## Calculated minimum direct gaps of crystals of space group Amm2

Calculations with PBE in GPAW gave minimum direct gaps for 17 crystals of space group Amm2. The results are listed below. The crystal structures were relaxed beforehand with r2SCAN, a different method. Unlike the other values, the mean atomic mass is fixed by the formula.

```
crystal     mean atomic mass (u)  minimum direct gap (eV)
Ta3VSe10                    98.8                    0.316
Hf2SnPbO6                   77.9                    2.460
HfTiPb2O6                   73.7                    2.726
PbZrO3                      69.3                    2.898
Al4Sb3As                    68.5                    0.493
Ba3SrSn2O8                  61.8                    2.807
Zr3HfS8                     59.1                    0.941
Ba3SrZr2O8                  57.9                    3.208
Ba3HfTi2O9                  55.3                    2.911
Ba2TiSnO6                   53.7                    2.433
SrTi3Pb2O9                  52.6                    2.352
ZrHfGe2O6                   51.1                    3.024
Ba2SrTi3O9                  43.3                    2.408
ZrSiGe2O6                   36.1                    2.917
SrCa2Ti3O9                  30.4                    2.316
YSc2Al3N6                   28.7                    1.047
KScTi2O6                    27.6                    3.015
```

- No clear link between the mean atomic mass and the minimum direct gap appears here.
- The mean minimum direct gap is 2.729 eV for the 13 crystals that contain oxygen. It is 0.699 eV for the rest.
- For PbZrO3 and Al4Sb3As, the mean atomic mass is close: 69.3 u and 68.5 u. The minimum direct gap, however, is 2.898 eV for PbZrO3 and 0.493 eV for Al4Sb3As.